Calculated band gap, density and formation energy of crystals that contain scandium

I calculated the band gap, density and formation energy of 8 crystals that contain scandium with PBE, using VASP, and put the results in the table below. I didn't compute the mean atomic mass. It is simply worked out from the formula.

| crystal | structure | band gap (eV) | density (g/cm³) | formation energy (eV/atom) | mean atomic mass (u) |
|---|---|---|---|---|---|
| ScTl4AgH8 | Cmmm | 0.000 | 6.68 | 0.3390 | 69.9 |
| ScZn2 | I4_1/amd | 0.000 | 5.61 | -0.2394 | 58.6 |
| ScNbSi2 | Pmn2_1 | 0.000 | 4.86 | -0.7381 | 48.5 |
| ScAlN2 | P-6m2 | 1.660 | 3.48 | -1.3932 | 25.0 |
| Sc6AlInN8 | Pm | 0.603 | 4.78 | -1.4859 | 32.7 |
| ScAlCu2O4 | P2/m | 1.953 | 4.68 | -2.1795 | 32.9 |
| Y2ScClO4 | P4/mmm | 1.459 | 4.14 | -3.1411 | 40.3 |
| CaSc2ZrO6 | R3 | 4.303 | 4.11 | -3.4071 | 31.7 |

As a rough trend, the entries with a higher density also have a higher mean atomic mass. One case that doesn't fit is Sc6AlInN8 compared with Y2ScClO4. The density of Sc6AlInN8 is 4.78 g/cm³ and that of Y2ScClO4 is 4.14 g/cm³, but the mean atomic mass of Sc6AlInN8 (32.7 u) is lower than the 40.3 u of Y2ScClO4.

The volume per atom explains it. For Y2ScClO4 it is 16.161 Å³, compared with 11.370 Å³ for Sc6AlInN8, and that more than makes up for the heavier atoms of Y2ScClO4. The density ranges from 3.48 g/cm³ for ScAlN2 up to 6.68 g/cm³ for ScTl4AgH8.